# Table of lead-doped crystals that contain phosphorus with substitution energy and density of states near the Fermi level

This table covers 8 lead-doped crystals that contain phosphorus. For each crystal it gives the substitution energy and density of states near the Fermi level. The values come from calculations with r2SCAN in VASP 6.6.1.

```
crystal,crystal structure,defect,substitution energy (eV),DOS within 0.4 eV of the Fermi level (states/eV per atom)
TaNbMo2P4,Amm2,"Pb-doped, cell of 24 atoms",5.11,0.42
CaCuP,P6_3/mmc,"Pb-doped, cell of 24 atoms",2.83,0.26
GaPt5P,P4/mmm,"Pb-doped, cell of 28 atoms",1.78,0.23
AlIn3PN3,P3m1,"Pb-doped, cell of 32 atoms",2.32,0.13
AlInSbP,P3m1,"Pb-doped, cell of 36 atoms",1.37,0.13
Ga4Sb3P,P-43m,"Pb-doped, cell of 32 atoms",1.44,0.10
Li2CuP,P6_3/mmc,"Pb-doped, cell of 32 atoms",3.24,0.10
Al3Ga3PN5,P3m1,"Pb-doped, cell of 36 atoms",5.22,0.09
```

No crystal in the table has a density of states near the Fermi level above that of Pb-doped TaNbMo2P4, which is 0.42 states/eV per atom. No crystal has one below that of Pb-doped Al3Ga3PN5, which is 0.09 states/eV per atom. Sort the crystals by substitution energy. The density of states near the Fermi level then follows no clear trend. Take the 3 crystals that contain aluminium. Their densities of states near the Fermi level average 0.12 states/eV per atom. The remaining crystals average 0.22 states/eV per atom.